Band gaps of crystals that contain oxygen

VASP 6.6.1 was used with PBE+rVV10L to calculate band gaps. The calculations cover 19 crystals that contain oxygen. The table below gives the results. PBEsol was used for an earlier relaxation of the crystal structures. The chemical formula alone gives the mean atomic mass. It is listed for reference, not as a calculated result.

```
crystal     structure  mean atomic mass (u)  band gap (eV)
HfO2           Pca2_1                 70.16           4.35
Zr3HfO8          C2/c                 48.35           4.15
Lu2ScAlO6        I4/m                 51.79           3.62
ZrHf2O6         P-3m1                 60.47           3.59
Li2ZrTeO6          R3                 32.87           2.93
ZrTiO4         Pmc2_1                 33.85           2.81
BaSrHfTiO6       Pmmm                 54.73           2.37
PbZrO3           P4mm                 69.28           2.15
Ba2HfTiO6      P4/mmm                 59.70           1.86
Cd2As2O7         C2/m                 44.24           1.78
Li3TaO4        I4/mmm                 33.22           1.59
Cd2WGeO6           R3                 57.73           1.51
HfTiV2O8           Cm                 38.02           0.00
HfTiNbVO8          Cm                 41.52           0.00
RuWO5            Amm2                 52.13           0.00
CoAgO4           Amm2                 38.47           0.00
CuBiTeO        P4/nmm                104.03           0.00
TiWO4            Cmmm                 49.28           0.00
Ti2NbPbO6      P4/mmm                 49.18           0.00
```

Of the crystals in the table, 5 contain zirconium. Their mean band gap is 3.13 eV. For the rest the mean is 1.22 eV. In this table, the band gap and the mean atomic mass show no clear relation.